# Calculated effective hole mass and density for crystals of space group P1

Calculations with PBEsol in VASP 6.6.1 gave effective hole mass and density for 8 crystals of space group P1, as tabulated below.

```
crystal	hole mass (mₑ)	density (g/cm³)
Mg3CdSi2Ge2N8	1.2	4.5
MgZn3Si4N8	1.1	4.5
Ag4SiGeS6	0.5	4.8
YSc2AlN4	0.4	4.7
Mg3ZnCd2Se6	0.4	4.4
ZnHgSnSeS3	0.3	5.4
Al6GaInAs8	0.2	4.2
Al2GaInSb4	0.1	5.0
```

The data show no consistent pattern between density and effective hole mass.